# Table of mean nearest-neighbour distance, formation energy and density for crystals that contain phosphorus

Calculated mean nearest-neighbour distance, formation energy and density of 7 crystals that contain phosphorus. Method MACE-MPA-0+D3(BJ), program MACE.

\begin{tabular}{lrrr}
\hline
crystal & mean nearest-neighbour distance (Å) & formation energy (eV/atom) & density (g/cm³) \\
\hline
LaPO4 (I4\_1/amd) & 1.71 & -3.2652 & 4.7 \\
BaSrP4O12 (P2/m) & 1.81 & -2.4963 & 4.4 \\
AlGaP2S8 (C2) & 2.09 & -0.5501 & 2.7 \\
MgPSe3 (R-3) & 2.32 & -0.6473 & 4.1 \\
Al5InP6 (Cm) & 2.37 & -0.5072 & 2.9 \\
Ga5As3P2 (R3m) & 2.40 & -0.3494 & 4.8 \\
GaIn2P3 (P3m1) & 2.46 & -0.2227 & 4.5 \\
\hline
\end{tabular}

GaIn2P3 has the largest mean nearest-neighbour distance (2.46 Å), and LaPO4 has the smallest mean nearest-neighbour distance (1.71 Å). On the whole, the higher the formation energy, the larger the mean nearest-neighbour distance. Against the trend, AlGaP2S8 has a higher formation energy than MgPSe3, -0.5501 eV/atom against -0.6473 eV/atom, while its mean nearest-neighbour distance of 2.09 Å is smaller than the 2.32 Å of MgPSe3.